Table of maximum atomic spin moment and gap between filled and empty levels for point defects in crystals that contain germanium

For 18 point defects in crystals that contain germanium, the maximum atomic spin moment and gap between filled and empty levels given here were calculated with r2SCAN, using VASP 6.6.1.

| crystal | crystal structure | defect | max. spin moment of an atom (μB) | gap between filled and empty levels (eV) |
|---|---|---|---|---|
| CaGe2O5 | P-1 | In-doped, cell of 32 atoms | 0.26 | 0.000 |
| Ba4GeBr4 | P-43m | 25% S | 0.28 | 0.356 |
| ZrHf2GeO8 | I-42m | F interstitial, cell of 25 atoms | 0.21 | 0.019 |
| Ge3Sn3N8 | R-3m | In-doped, cell of 28 atoms | 0.12 | 0.000 |
| ZrGeO4 | I4_1/a | Ta-doped, cell of 24 atoms | 0.73 | 0.702 |
| Ba2ZnGe2O7 | P-42_1m | Ga-doped, cell of 24 atoms | 0.19 | 0.000 |
| Mg2HfGeO6 | R3 | Mg vacancy (site 2 of 2), cell of 39 atoms | 0.33 | 0.054 |
| LiGe2N3 | Cmc2_1 | Al-doped, cell of 36 atoms | 0.53 | 0.817 |
| Ge2SiN4 | Cc | N vacancy (site 4 of 4), cell of 27 atoms | 0.26 | 0.333 |
| Hf3Ge3N8 | Imm2 | C-doped, cell of 28 atoms | 0.33 | 0.610 |
| CuGeF6 | P-1 | Cu vacancy, cell of 31 atoms | 1.15 | 0.000 |
| K3AuGe4 | Pmmn | Au-on-Ge antisite (site 2 of 2), cell of 32 atoms | 0.11 | 0.000 |
| SiGe5N8 | I-4 | 6.25% O | 0.34 | 0.354 |
| GeC | P3m1 | 20% Sb | 0.42 | 0.744 |
| GeO2 | P3_121 | 11.1% Ga | 0.36 | 0.244 |
| YTaGe2O8 | I-4m2 | Ge vacancy (site 2 of 2), cell of 35 atoms | 0.69 | 1.183 |
| Ti2Pt2SiGe | P-4m2 | Cu-doped, cell of 24 atoms | 0.16 | 0.000 |
| CdGeO3 | R-3 | 25% Sb | 0.15 | 0.000 |

As a rule, though with some exceptions, the crystals with the larger maximum atomic spin moments also have the larger gaps between filled and empty levels. Not every pair follows the pattern. For the Cu vacancy in CuGeF6 and Ba4GeBr4 with 25% S, the maximum atomic spin moments are 1.15 μB and 0.28 μB, so the Cu vacancy in CuGeF6 has the larger maximum atomic spin moment, yet the gaps between filled and empty levels are 0.000 eV and 0.356 eV, and the gap between filled and empty levels of the Cu vacancy in CuGeF6 is the smaller one. Among these crystals, the Cu vacancy in CuGeF6 has the largest maximum atomic spin moment, at 1.15 μB, and the Au-on-Ge antisite in K3AuGe4 the smallest, at 0.11 μB.